**Calculated maximum atomic spin moment and Fermi velocity of crystals that contain oxygen**

Using SIESTA with PBEsol, we computed the maximum atomic spin moment and Fermi velocity for a set of 8 crystals that contain oxygen, listed in the table that follows. Structural relaxation was done in a separate step with PBE, ahead of these calculations. Unlike the other columns, the mean atomic mass is taken straight from the formula.

| crystal | structure | max. spin moment of an atom (μB) | mean atomic mass (u) | mean Fermi velocity (×10⁵ m/s) |
|---|---|---|---|---|
| CoNiO2 | R-3m | 2.4 | 37.4 | 1.308 |
| FeO | NiAs type | 3.3 | 35.9 | 1.882 |
| NiO | rock salt | 1.3 | 37.3 | 3.061 |
| FeCuSO | P3m1 | 3.6 | 41.9 | 1.861 |
| CoO | NiAs type | 2.3 | 37.5 | 1.609 |
| FeO | rock salt | 3.6 | 35.9 | 3.017 |
| FeCuSeO | P3m1 | 3.6 | 53.6 | 2.251 |
| FeO | P4_2/mmc | 2.3 | 35.9 | 1.819 |

Across this set, knowing the mean atomic mass of a crystal says little about its Fermi velocity.